The mean nearest-neighbour distance and density of 12 crystals of space group P3m1 were calculated with LDA, using SIESTA 5.4.2, and are given in the table. The mean atomic mass is fixed by the formula and is not a result of the runs. Compared with measurement, LDA usually gives slightly smaller volumes and so slightly higher densities.

| crystal | mean nearest-neighbour distance (Å) | mean atomic mass (u) | density (g/cm³) |
|---|---|---|---|
| HfSi2GeSe8 | 2.285 | 78.3 | 2.68 |
| AlGa2SbAs2 | 2.473 | 73.0 | 4.96 |
| GeSeS | 2.486 | 61.2 | 4.99 |
| Ga4Cu4Se5S3 | 2.350 | 64.0 | 5.22 |
| In4Te2SeS | 2.702 | 103.2 | 5.64 |
| GaInTe2 | 2.665 | 109.9 | 5.77 |
| Cd3Te2Se | 2.679 | 111.9 | 6.07 |
| TiWSeS3 | 2.422 | 67.8 | 6.32 |
| Zn3Pb3Te5Se | 2.760 | 127.9 | 6.33 |
| GaIn3N4 | 2.066 | 58.8 | 6.82 |
| MnHgTeSe | 2.584 | 115.5 | 6.92 |
| WSiC2 | 1.929 | 59.0 | 8.62 |

In this set, mean nearest-neighbour distance does not follow density in any clear way.